Here we have 11 crystals of space group P-43m. For each one the table gives the Debye temperature, longitudinal speed of sound and mean nearest-neighbour distance. These are calculated values, from SevenNet-l3i5 runs in SevenNet.

\begin{tabular}{lrrr}
\hline
crystal & elastic Debye temperature (K) & longitudinal speed of sound (km/s) & mean nearest-neighbour distance (Å) \\
\hline
Cd4Te3Se & 154.41 & 3.11 & 2.778 \\
Al3BP4 & 557.86 & 8.27 & 2.134 \\
Y4Ni3PtSb4 & 254.21 & 4.37 & 2.771 \\
V4Co4SiGe3 & 292.91 & 5.70 & 2.381 \\
Zn3CdTe4 & 188.54 & 3.45 & 2.709 \\
ZnCd3O4 & 257.36 & 4.73 & 2.099 \\
Y4NiPt3Sb4 & 238.25 & 4.07 & 2.807 \\
GaAl3N4 & 777.42 & 9.18 & 1.912 \\
Al4P3N & 484.46 & 7.78 & 2.120 \\
Na3CaLuSe4 & 188.36 & 3.57 & 2.786 \\
Pt4Si3Ge5 & 132.50 & 3.75 & 2.547 \\
\hline
\end{tabular}

A rough rule holds in this set. A higher longitudinal speed of sound tends to come with a smaller mean nearest-neighbour distance. Treat it as a tendency only. Not every pair follows the trend. For Y4NiPt3Sb4 the longitudinal speed of sound is 4.07 km/s and the mean nearest-neighbour distance is 2.807 Å. For Zn3CdTe4 they are 3.45 km/s and 2.709 Å. So Y4NiPt3Sb4 has the higher longitudinal speed of sound, but its mean nearest-neighbour distance is larger. For Y4NiPt3Sb4 the mean nearest-neighbour distance is 2.807 Å. No crystal in the table goes above that. For GaAl3N4 it is 1.912 Å, and none goes below.